**Notes on outward shift of the neighbours, defect formation energy, density of states near the Fermi level and maximum shift of a host atom in point defects in crystals that contain barium**

For each of 13 point defects in crystals that contain barium, the outward shift of the neighbours, defect formation energy, density of states near the Fermi level and maximum shift of a host atom were calculated with PBEsol, using Quantum ESPRESSO, and are entered in the table.

\begin{tabular}{lrrrrrr}
\hline
crystal & crystal structure & defect & mean outward shift of neighbours (Å) & defect formation energy (eV) & DOS within 0.4 eV of the Fermi level (states/eV per atom) & max. shift of a host atom (Å) \\
\hline
Ba & bcc & Ba vacancy, cell of 31 atoms & -0.162 & 1.16 & 1.50 & 0.168 \\
Ba3Sr & Fm-3m & Ba vacancy (next to 8 Ba), cell of 31 atoms & -0.149 & 0.95 & 1.48 & 0.187 \\
BaIr2P2 & I4/mmm & Ir-on-P antisite, cell of 25 atoms & -0.132 & 1.62 & 0.34 & 0.405 \\
BaTi2Sb2S & P4/mmm & Ba vacancy, cell of 23 atoms & -0.090 & 2.96 & 0.92 & 0.876 \\
BaSrZrNbO6 & F-43m & Zr-on-Sr antisite, cell of 40 atoms & -0.060 & 5.65 & 0.34 & 0.060 \\
BaSr4 & R-3m & Sr vacancy (next to 3 Ba and 9 Sr), cell of 34 atoms & -0.024 & 1.09 & 1.44 & 0.052 \\
BaSi & Cmcm & Ba vacancy, cell of 27 atoms & -0.018 & 1.19 & 0.44 & 0.168 \\
BaAg5 & P6/mmm & Ag vacancy (8-fold site), cell of 35 atoms & 0.013 & 0.85 & 0.42 & 0.050 \\
Ba2Mg & I4/mcm & Mg vacancy, cell of 23 atoms & 0.028 & 0.41 & 1.55 & 0.249 \\
Ba2TiNbO6 & P4/mmm & O vacancy (next to 2 Nb), cell of 29 atoms & 0.035 & 6.55 & 0.32 & 0.053 \\
Ba2ZrTaO6 & P4/mmm & Ba vacancy, cell of 29 atoms & 0.074 & 2.15 & 0.10 & 0.138 \\
BaSrNb2O6 & P4/mmm & Nb vacancy, cell of 29 atoms & 0.162 & 2.81 & 0.11 & 0.333 \\
BaMoO3 & cubic perovskite & Ba-on-Mo antisite, cell of 35 atoms & 0.310 & 2.43 & 0.31 & 0.314 \\
\hline
\end{tabular}

In crystals whose density of states near the Fermi level is higher, the outward shift of the neighbours is mostly smaller. The Mg vacancy in Ba2Mg goes against this: its density of states near the Fermi level is higher than that of the Ir-on-P antisite in BaIr2P2 (1.55 states/eV per atom against 0.34 states/eV per atom), yet its outward shift of the neighbours of 0.028 Å is larger than the -0.132 Å of the Ir-on-P antisite in BaIr2P2. The 5 crystals that contain oxygen have a mean outward shift of the neighbours of 0.104 Å, the others one of -0.067 Å. All defects here are neutral, and their energies are for exchange of atoms with the pure elements.